Calculated values of density, density of states near the Fermi level and formation energy follow for 7 crystals that contain ruthenium. Method: revPBE. Program: Quantum ESPRESSO.

```
crystal            density (g/cm³)  DOS within 0.2 eV of the Fermi level (states/eV per atom)  formation energy (eV/atom)
GaRu (CsCl type)            10.080                                                       0.95                      -0.257
NiRu2 (fluorite)             9.675                                                       1.75                       0.775
ZrPtRuSi2 (I-4m2)            9.263                                                       0.39                      -0.847
ZrRu (CsCl type)             9.031                                                       0.30                      -0.650
TiRu (CsCl type)             8.347                                                       0.27                      -0.739
AlRu (CsCl type)             7.761                                                       0.84                      -0.628
SrRu2PbO6 (Amm2)             7.701                                                       0.67                      -1.204
```

The tendency is for the density of states near the Fermi level to be higher in crystals whose formation energy is higher. ZrRu and SrRu2PbO6 are an exception. The formation energy of ZrRu, -0.650 eV/atom, exceeds that of SrRu2PbO6, -1.204 eV/atom, yet the density of states near the Fermi level of ZrRu is lower: 0.30 states/eV per atom against 0.67 states/eV per atom. At the top of the range in formation energy stands NiRu2, with 0.775 eV/atom. At the bottom stands SrRu2PbO6, with -1.204 eV/atom.